## Calculated mean nearest-neighbour distance, work function and density of states near the Fermi level of films with (101) faces

For each of the 7 films with (101) faces below, the mean nearest-neighbour distance, work function and density of states near the Fermi level were calculated with optB88-vdW, using SIESTA 5.4.2.

| crystal | crystal structure | film | mean nearest-neighbour distance (Å) | work function (eV) | DOS within 0.2 eV of the Fermi level (states/eV per atom) |
|---|---|---|---|---|---|
| Co10B3P2(101) | – | 8 Å, P at the surface | 2.10 | 4.87 | 1.031 |
| Co2B(101) | – | 8 Å, B at the surface | 2.09 | 4.72 | 1.221 |
| BaCu2AsP(101) | – | 8 Å, P at the surface | 2.54 | 4.50 | 0.406 |
| BaCu2SbAs(101) | – | 8 Å, Sb at the surface | 2.66 | 4.76 | 0.478 |
| Co10B3C2(101) | – | 8 Å, C at the surface | 2.03 | 4.54 | 1.183 |
| BaCu2BiAs(101) | – | 8 Å, Bi at the surface | 2.68 | 4.58 | 0.599 |
| Zr2Ir(101) | I4/mcm | 6.4 Å | 2.67 | 3.50 | 1.264 |

The density of states near the Fermi level ranges from 0.406 states/eV per atom for BaCu2AsP(101) to 1.264 states/eV per atom for Zr2Ir(101). Knowing the density of states near the Fermi level of a crystal in this set gives little indication of its mean nearest-neighbour distance. Averaged over the 3 crystals that contain copper, the density of states near the Fermi level is 0.494 states/eV per atom, compared with 1.175 states/eV per atom for the others.